The table below lists the Debye temperature, shear modulus and linear thermal expansion coefficient at 300 K of 16 crystals that contain copper, all calculated with PBEsol in VASP.

```
crystal,structure,elastic Debye temperature (K),shear modulus (GPa),linear thermal expansion at 300 K (×10⁻⁶/K)
Al2CuAg,P2/m,323.8,35.6,18
ScGaCu2,Heusler,341.6,43.3,16
CuSn,NiAs type,276.2,39.5,16
CuS2,Pa-3,398.6,40.6,14
Sc4Cu3Ag,Im-3m,339.1,39.7,14
Cu2Pt,cubic Laves,317.3,69.1,14
LaCu,Pnma,167.8,14.6,14
Cu2HgI4,P-42m,134.3,10.2,14
CuPdSb2,P-3m1,236.7,31.7,13
Al2CoCu,Heusler,494.7,70.6,13
HfZnCu2,Heusler,288.6,47.3,12
CuPtSb2,P-3m1,222.2,33.9,12
NiCu2,Immm,414.2,71.3,12
ScCuSn,half-Heusler,368.0,58.1,11
TlCuSe2,I-42d,187.5,18.9,7
LaCuO2,R-3m,285.5,26.9,3
```

Of all the crystals here, Cu2HgI4 has the lowest shear modulus, 10.2 GPa, and NiCu2 the highest, 71.3 GPa. Crystals with a higher shear modulus mostly have a higher Debye temperature as well, though not in every case. Cu2Pt and CuS2 go against this. Cu2Pt has the higher shear modulus of the two (69.1 GPa against 40.6 GPa), yet its Debye temperature is lower: 317.3 K against 398.6 K. A further exception: HfZnCu2 has a higher shear modulus than Sc4Cu3Ag (47.3 GPa and 39.7 GPa), and still its Debye temperature of 288.6 K is lower than the 339.1 K of Sc4Cu3Ag.